Worked example: band gaps of crystals that contain sulfur

The table holds calculated band gaps for 11 crystals that contain sulfur. The method was PBE0@PBE, and the program was GPAW 26.7.0. Before these calculations, the structures had been relaxed with PBE+D3(BJ). Unlike the other values, the mean atomic mass follows directly from the formula.

```
crystal	band gap (eV)	mean atomic mass (u)
Al3Se2S (Cm)	2.585	45.16
Sn3Se4S2 (C2/m)	1.924	81.79
SnSeS (P6_3mc)	1.984	76.58
SeS5 (P1)	3.083	39.88
Sb2S3 (Pnma)	2.346	67.94
Sn2Se3S (Pm)	1.833	84.40
W4SeS7 (Cm)	1.984	86.56
HfS3 (P2_1/m)	2.692	68.67
Sb4TeSeS2I4 (Pm)	2.319	105.44
P2S3 (P-1)	3.279	31.63
Bi2Sb2Se5S (Pm)	0.832	108.84
```

Sort the crystals by band gap. The mean atomic mass then mostly falls. So a larger band gap tends to mean a lower mean atomic mass. Sb4TeSeS2I4 has a larger band gap than Sn3Se4S2 (2.319 eV against 1.924 eV). Yet its mean atomic mass is higher: 105.44 u against 81.79 u.